## Calculated electron affinity, ionisation energy and minimum direct gap of films that contain indium

The data set covers 9 films that contain indium. For each of them it gives the electron affinity, ionisation energy and minimum direct gap, calculated with HSEsol using VASP 6.6.1. The geometries come from an earlier relaxation with PBEsol.

<table>
<tr><th>crystal</th><th>crystal structure</th><th>film</th><th>electron affinity (eV)</th><th>ionisation energy (eV)</th><th>minimum direct gap (eV)</th></tr>
<tr><td>VInC2(11-20)</td><td>R3m</td><td>8.5 Å</td><td>3.7</td><td>4.5</td><td>0.959</td></tr>
<tr><td>YScIn2N4(110)</td><td>–</td><td>9 Å, Y at the surface</td><td>3.1</td><td>3.7</td><td>0.980</td></tr>
<tr><td>InAs(110)</td><td>zinc blende</td><td>12.9 Å</td><td>4.1</td><td>5.3</td><td>1.190</td></tr>
<tr><td>AlIn2Sb2As(11-20)</td><td>P3m1</td><td>11.1 Å</td><td>4.0</td><td>5.3</td><td>1.345</td></tr>
<tr><td>Sc5Al5In10Sb4N16(010)</td><td>–</td><td>8 Å, Sb at the surface</td><td>4.3</td><td>5.9</td><td>1.621</td></tr>
<tr><td>In4SbPN2(100)</td><td>–</td><td>8 Å, Sb at the surface</td><td>4.0</td><td>5.6</td><td>1.683</td></tr>
<tr><td>AlGaInAs3(100)</td><td>Imm2</td><td>8.2 Å</td><td>3.9</td><td>5.5</td><td>1.837</td></tr>
<tr><td>ScInSO(11-20)</td><td>–</td><td>7 Å, O at the surface</td><td>3.0</td><td>4.8</td><td>2.100</td></tr>
<tr><td>Al2InAsP2(11-20)</td><td>P3m1</td><td>8.0 Å</td><td>4.0</td><td>6.0</td><td>2.171</td></tr>
</table>

Crystals with a higher ionisation energy mostly have a larger minimum direct gap as well, though the rule does not hold for every pair. Not every pair follows this. Sc5Al5In10Sb4N16(010) has a higher ionisation energy than ScInSO(11-20), 5.9 eV against 4.8 eV, yet its minimum direct gap is smaller: 1.621 eV against 2.100 eV.